The table below lists the density, band gap and volume per atom of 14 crystals that contain bromine, calculated with PBEsol in VASP.

| crystal | density (g/cm³) | band gap (eV) | volume per atom (Å³) |
|---|---|---|---|
| Si3Br (P4/mmm) | 3.941 | 0.00 | 17.3 |
| H2CBr2 (C2/c) | 3.082 | 4.16 | 18.7 |
| LiBr (rock salt) | 3.634 | 4.98 | 19.8 |
| AgBr (rock salt) | 6.832 | 0.50 | 22.8 |
| HCBr3 (P6_3) | 3.439 | 3.72 | 24.4 |
| CaScBr5 (P1) | 3.498 | 2.55 | 32.9 |
| RbBr (P4mm) | 3.909 | 3.93 | 35.1 |
| RbBr (Amm2) | 3.909 | 3.95 | 35.1 |
| KBr (P-3m1) | 2.803 | 4.16 | 35.3 |
| KBr (P1) | 2.749 | 4.27 | 35.9 |
| KBr (P6_3mc) | 2.325 | 4.01 | 42.5 |
| KBr (P6_3/mmc) | 2.255 | 4.20 | 43.8 |
| RbBr (P6_3/mmc) | 2.761 | 4.07 | 49.7 |
| Cs2IBr (R-3m) | 3.844 | 3.91 | 51.0 |

On the whole, crystals with a higher density tend to have a smaller band gap, although the trend is not without exceptions. LiBr is one case that doesn't fit. Its density of 3.634 g/cm³ is higher than the 2.325 g/cm³ of KBr (P6_3mc). Its band gap of 4.98 eV is larger than the 4.01 eV of KBr (P6_3mc).